We calculated the band gaps of 11 crystals of space group P-4m2. The method was PBE+D3(BJ), and the program was GPAW. Structural relaxation was done separately, using PBEsol. The mean atomic mass is not a calculated result. It follows directly from the chemical formula.

```
crystal     mean atomic mass (u)  band gap (eV)
KNaHgTe2                   103.6           0.00
In5TlBi6                   169.4           0.00
NaCuHgTe2                  108.5           0.00
AlIn5Bi6                   154.6           0.00
In6SbAs2P3                  87.8           0.00
CdHgS2                      94.3           0.35
NaLiHgTe2                   97.1           0.46
Al2Ga3InP6                  47.0           1.46
CdZnS2                      60.5           1.52
MgZn2Te3                    89.6           1.58
MgZnO2                      30.4           1.99
```

Of the crystals listed, 3 contain zinc. These have a mean band gap of 1.70 eV, compared with 0.28 eV for the remainder. Mean atomic mass and band gap tend to move in opposite directions. Where the mean atomic mass is higher, the band gap is usually smaller. Compare NaLiHgTe2 with In6SbAs2P3. The mean atomic mass is 97.1 u for NaLiHgTe2 and 87.8 u for In6SbAs2P3. The band gap, however, is 0.46 eV for NaLiHgTe2 and 0.00 eV for In6SbAs2P3, so that of NaLiHgTe2 is larger.